For 11 crystals of the CdI2 type, the minimum direct gaps were calculated with HSE06@PBE using GPAW 26.7.0. The results are tabulated below. Structure relaxation had been done earlier with PBE+D3(BJ). No calculation was needed for the mean atomic mass, which followed from the formula.

| crystal | mean atomic mass (u) | minimum direct gap (eV) |
|---|---|---|
| PbI2 | 154 | 2.80 |
| BaI2 | 130 | 4.75 |
| CdI2 | 122 | 3.45 |
| HfSe2 | 112 | 2.24 |
| MgI2 | 93 | 4.73 |
| HfS2 | 81 | 2.81 |
| BaCl2 | 69 | 6.32 |
| MgBr2 | 61 | 5.55 |
| CdCl2 | 61 | 4.89 |
| BeCl2 | 27 | 7.68 |
| MgF2 | 21 | 9.01 |

Crystals with a larger minimum direct gap mostly had a lower mean atomic mass. Against this, BaI2 had a larger minimum direct gap than HfS2 (4.75 eV and 2.81 eV), while its mean atomic mass was higher (130 u and 81 u). The mean minimum direct gap was 6.43 eV for the 3 crystals that contain magnesium and 4.37 eV for all other entries.